**Crystals of two elements: maximum instantaneous d-shell moment and maximum lasting d-shell moment**

For 9 crystals of two elements, the table lists maximum instantaneous d-shell moment and maximum lasting d-shell moment as calculated at the PBEsol+DMFT level in w2dynamics. The geometries come from a prior relaxation with rVV10. The calculations assume a paramagnet at 600 K.

| crystal | structure | max. instantaneous moment of a d shell (μB) | max. lasting moment of a d shell (μB) |
|---|---|---|---|
| VSe2 | CdI2 type | 1.946 | 0.7 |
| CrTe2 | CdI2 type | 3.447 | 3.2 |
| TiTe2 | R3m | 1.525 | 0.1 |
| VS2 | P6_3mc | 1.838 | 0.4 |
| TiS2 | Cm | 1.450 | 0.0 |
| MoSe3 | Cmcm | 1.809 | 0.2 |
| MoS3 | Cmcm | 1.754 | 0.1 |
| MoS2 | P6_3mc | 1.782 | 0.1 |
| VTe2 | CdI2 type | 2.208 | 1.2 |

At the top end of maximum lasting d-shell moment is CrTe2 with 3.2 μB. At the bottom end is TiS2 with 0.0 μB. Where the maximum instantaneous d-shell moment is larger, the maximum lasting d-shell moment tends to be larger too. Among the 3 entries that contain tellurium, the maximum lasting d-shell moment averages 1.5 μB. The remaining crystals average 0.2 μB.